## Calculated Fermi velocities for crystals that contain platinum

This table lists the Fermi velocities of 10 crystals that contain platinum, calculated with optB88-vdW in SIESTA. The geometries used here were obtained from an earlier relaxation with PBEsol. The mean atomic mass is determined by the formula and is therefore independent of the method used.

```
crystal                mean atomic mass (u)  mean Fermi velocity (×10⁵ m/s)
CoPtSi2 (P4/mmm)                      77.55                            5.23
TiPtSi (half-Heusler)                 90.34                            1.88
NiPtSi (I-4m2)                        93.95                            5.83
CoPtSi (half-Heusler)                 94.03                            5.68
ScGaAgPt (F-43m)                     104.41                            6.00
GaInAgPt (F-43m)                     121.87                            9.10
Ag2PtSn (F-43m)                      132.38                            9.33
PtSn (NiAs type)                     156.90                            9.51
TiPt3 (Cu3Au type)                   158.28                            2.77
VPt3 (I4/mmm)                        159.05                            3.20
```

Within the present data, the mean atomic mass gives little indication of the Fermi velocity. A similar mean atomic mass does not imply a similar Fermi velocity: PtSn (156.90 u, 9.51 ×10⁵ m/s) and TiPt3 (158.28 u, 2.77 ×10⁵ m/s) are an example. For the 3 crystals that contain silver, the Fermi velocity averages 8.14 ×10⁵ m/s. The other crystals average 4.87 ×10⁵ m/s. The Fermi velocity ranges from 1.88 ×10⁵ m/s for TiPtSi to 9.51 ×10⁵ m/s for PtSn.